This report covers 9 crystals of space group P6_3/mmc. Their formation energy, density and volume per atom were obtained from mBEEF calculations carried out with VASP.

```
crystal   formation energy (eV/atom)  density (g/cm³)  volume per atom (Å³)
LiAlS2                       −1.2072            2.117                 19.22
AlCuS2                       −0.8205            3.439                 18.67
AlAgS2                       −0.8490            4.181                 19.75
AlAuS2                       −0.8350            6.168                 19.39
RuB2                         −0.2325            7.778                  8.73
Ta2Al3Rh                     −0.6202           10.117                 14.93
Ta2Al3Ir                     −0.6228           11.766                 14.94
Cu3Au                        −0.0737           12.622                 12.75
OsB2                         −0.1124           13.264                  8.84
```

There is a tendency in the table: a higher density mostly comes with a higher formation energy. Compare Ta2Al3Ir with RuB2. Although Ta2Al3Ir has a higher density (11.766 g/cm³ versus 7.778 g/cm³), its formation energy is lower (−0.6228 eV/atom versus −0.2325 eV/atom). OsB2 has the highest density in the table, at 13.264 g/cm³, and LiAlS2 has the lowest density, at 2.117 g/cm³. Moving one element down its group gives the series AlCuS2 3.439 g/cm³, AlAgS2 4.181 g/cm³, AlAuS2 6.168 g/cm³, and the density increases at every step. Averaged over the 4 crystals that contain sulfur, the density is 3.976 g/cm³. For the remaining crystals the average is 11.109 g/cm³.